For 6 crystals that contain tellurium, the effective electron mass, minimum direct gap and effective hole mass were calculated with PW91 in FLEUR and are given below. Structure relaxation was done separately, with PBE, before these calculations. No calculation is involved in the mean atomic mass. It is fixed by the formula.

```
crystal      structure  electron mass (mₑ)  minimum direct gap (eV)  hole mass (mₑ)  mean atomic mass (u)
SrLi4Te2Br2     P4/mmm                 0.3                    2.383            1.28                    59
MgPbTeSe           R3m                 0.2                    0.950            0.27                   110
ZnPbTeSe           R3m                 0.2                    0.950            0.58                   120
MgTe          wurtzite                 0.2                    2.356            0.46                    76
ZnTe          wurtzite                 0.1                    1.057            0.21                    96
Cd2TeS           P-4m2                 0.1                    0.415            0.15                    96
```

Mean atomic mass and minimum direct gap mostly move in opposite directions in this set. The trend does not hold for MgPbTeSe compared with Cd2TeS. With a mean atomic mass of 110 u against 96 u, MgPbTeSe still has the larger minimum direct gap, 0.950 eV against 0.415 eV. Of all entries, the minimum direct gap is largest for SrLi4Te2Br2, at 2.383 eV, and smallest for Cd2TeS, at 0.415 eV. These calculations do not show whether all of these crystals can be made. Some exist only on paper.